The table below gives the work function and density of states near the Fermi level of 7 films that contain gallium, all calculated with MS2 in GPAW 26.7.0. The structures had already been relaxed with PBEsol before any of these calculations.

| crystal | crystal structure | film | work function (eV) | DOS within 0.2 eV of the Fermi level (states/eV per atom) |
|---|---|---|---|---|
| AlGaIrRu(110) | P4mm | 4.2 Å | 4.83 | 1.0 |
| TaAlGa2(100) | – | 8 Å, Al at the surface | 4.49 | 0.5 |
| Ga3Co(100) | P4_2/mnm | 9.3 Å | 4.44 | 0.5 |
| Ta2AlGa4Tl(100) | – | 8 Å, Tl at the surface | 4.42 | 0.6 |
| GaBSbN(11-20) | P3m1 | 8.6 Å | 4.38 | 0.1 |
| Li3Al2Ga2In(110) | – | 9 Å, In at the surface | 3.89 | 0.2 |
| Al3GaTl(001) | – | 12 Å, Tl at the surface | 3.72 | 0.4 |

The work function is largest for AlGaIrRu(110), at 4.83 eV, and smallest for Al3GaTl(001), at 3.72 eV. If you compare two crystals, the one with the higher density of states near the Fermi level usually has the larger work function as well. Take Al3GaTl(001) and GaBSbN(11-20), which do not fit: the density of states near the Fermi level of Al3GaTl(001) is higher (0.4 states/eV per atom, against 0.1 states/eV per atom for GaBSbN(11-20)), whilst its work function is smaller (3.72 eV, against 4.38 eV).